Calculated ionisation energy, band gap and electron affinity across films that contain selenium

Here we have 12 films that contain selenium. Their ionisation energy, band gap and electron affinity were computed with LDA, using VASP. The crystal structures had been relaxed beforehand, using r2SCAN.

```
crystal            crystal structure    film  ionisation energy (eV)  band gap (eV)  electron affinity (eV)
BeSe(110)                zinc blende   3.7 Å                   6.543          3.365                   3.177
Mg4Se3S(11-20)                 P-6m2   4.5 Å                   6.081          2.484                   3.597
Mg2Zn2SeS3(11-20)               P3m1   9.9 Å                   6.033          2.304                   3.729
ZnHgSe2(11-20)                  P3m1   4.1 Å                   6.055          1.907                   4.148
ThSeO(100)                    P4/nmm   6.0 Å                   4.972          1.861                   3.112
Zn2CdSe3(11-20)                 P3m1   8.2 Å                   5.918          1.522                   4.395
InAgSe2(110)                   I-42d   6.4 Å                   5.891          1.306                   4.585
CdHgTeSe(11-20)                 P3m1   6.8 Å                   5.718          1.189                   4.529
Cd3SeS2(010)                    Imm2  12.6 Å                   5.987          1.104                   4.883
ZnCd2Te2Se(010)                 Imm2   6.6 Å                   5.383          1.009                   4.374
TlAgSe(010)                     Pnma  11.5 Å                   5.064          0.920                   4.143
Cd3Te2Se(010)                   Imm2  20.2 Å                   5.499          0.722                   4.777
```

The band gap runs from 0.722 eV for Cd3Te2Se(010) up to 3.365 eV for BeSe(110). The band gap and the ionisation energy move in the same direction for most of these crystals, with a larger band gap generally meaning a higher ionisation energy. Look at ThSeO(100) and Cd3SeS2(010) to see that the rule is not strict: ThSeO(100) has a larger band gap (1.861 eV against 1.104 eV), but a lower ionisation energy (4.972 eV against 5.987 eV). Among the crystals that contain cadmium, 5 in number, the mean band gap is 1.109 eV. For the other crystals it is 2.021 eV.